## Crystals that contain tantalum: calculated shear modulus and Debye temperature

The table below gives the shear modulus and Debye temperature for 21 crystals that contain tantalum. All values were obtained from PBEsol calculations carried out in the unnamed code.

| crystal | shear modulus (GPa) | elastic Debye temperature (K) |
|---|---|---|
| TaNb2 (cubic Laves) | 63 | 301 |
| Ta5CoMo4 (P4/mmm) | 83 | 322 |
| Ta2SiGe (Pmmm) | 80 | 341 |
| TaAl2W5 (P-4m2) | 143 | 404 |
| ScTaRu2 (Heusler) | 110 | 412 |
| Sc2TaNbRu4 (P4/mmm) | 104 | 424 |
| TaInO4 (P2/c) | 71 | 427 |
| YTiTa2O8 (C2) | 64 | 430 |
| TaNbSi (Fmmm) | 112 | 430 |
| TaMo7 (P4/mmm) | 123 | 438 |
| Ta6CN2 (P312) | 161 | 448 |
| ScTaO4 (P2/c) | 74 | 482 |
| TaWMo2N2 (P4mm) | 167 | 510 |
| Ti2TaSi2 (P4/mbm) | 121 | 541 |
| Ta5Mo3N8 (Amm2) | 189 | 577 |
| TaWSi4 (C2/m) | 173 | 582 |
| TaNbW2Si8 (P-1) | 170 | 606 |
| Ta2NbN3 (P-6m2) | 248 | 656 |
| TaAlC2 (P4/mmm) | 179 | 664 |
| Ta2NbVN4 (Pmm2) | 245 | 702 |
| TaV2N3 (P-6m2) | 260 | 810 |

In general, the Debye temperature increases with the shear modulus, so that a higher shear modulus mostly goes along with a higher Debye temperature. This trend is not without exceptions. TaAl2W5 has a higher shear modulus than ScTaO4 (143 GPa against 74 GPa), yet its Debye temperature is lower (404 K against 482 K). The mean Debye temperature is 617 K among the 6 crystals that contain nitrogen and 454 K among the remaining ones.